For 11 point defects in crystals that contain tin, we calculated gap between filled and empty levels and defect formation energy with LDA, using the unnamed code. The results are given in the following table.

<table>
<tr><th>crystal</th><th>crystal structure</th><th>defect</th><th>gap between filled and empty levels (eV)</th><th>defect formation energy (eV)</th></tr>
<tr><td>Ba2TiSnO6</td><td>Fm-3m</td><td>Sn-on-Ti antisite, cell of 40 atoms</td><td>2.9</td><td>4.96</td></tr>
<tr><td>Si3SnC4</td><td>P-43m</td><td>Sn-on-Si antisite, cell of 64 atoms</td><td>1.6</td><td>2.36</td></tr>
<tr><td>SiSn3C4</td><td>P-43m</td><td>Sn-on-Si antisite, cell of 32 atoms</td><td>1.6</td><td>1.82</td></tr>
<tr><td>Hf2SiSnO8</td><td>I-4m2</td><td>Hf vacancy (8-fold site), cell of 23 atoms</td><td>1.0</td><td>18.72</td></tr>
<tr><td>TiSnS4</td><td>I-4</td><td>Ti vacancy, cell of 29 atoms</td><td>0.9</td><td>4.10</td></tr>
<tr><td>Tl4GeSnF12</td><td>P-3m1</td><td>F vacancy (next to 1 Sn), cell of 35 atoms</td><td>0.3</td><td>4.61</td></tr>
<tr><td>SnPbSeS</td><td>–</td><td>Pb-on-Se antisite, sheet, cell of 36 atoms</td><td>0.0</td><td>2.68</td></tr>
<tr><td>GeSnSeS3</td><td>C2/m</td><td>Cu interstitial, cell of 25 atoms</td><td>0.0</td><td>-0.57</td></tr>
<tr><td>Si11Sn</td><td>R3</td><td>Si vacancy (site 7 of 7), cell of 23 atoms</td><td>0.0</td><td>3.61</td></tr>
<tr><td>Si7SnC8</td><td>F-43m</td><td>H interstitial, cell of 33 atoms</td><td>0.0</td><td>2.38</td></tr>
<tr><td>Sr2HfSnO6</td><td>C2/m</td><td>Sr vacancy, cell of 29 atoms</td><td>0.0</td><td>9.74</td></tr>
</table>

Among these crystals, the Hf vacancy in Hf2SiSnO8 has the highest defect formation energy (18.72 eV), while the Cu interstitial in GeSnSeS3 has the lowest (-0.57 eV). No clear connection between the gap between filled and empty levels and the defect formation energy can be seen in these data. Averaged over the 3 crystals that contain oxygen, the defect formation energy is 11.14 eV. For the remaining crystals the average is 2.62 eV.

The defects are neutral, and their energies refer to atoms exchanged with the pure elements.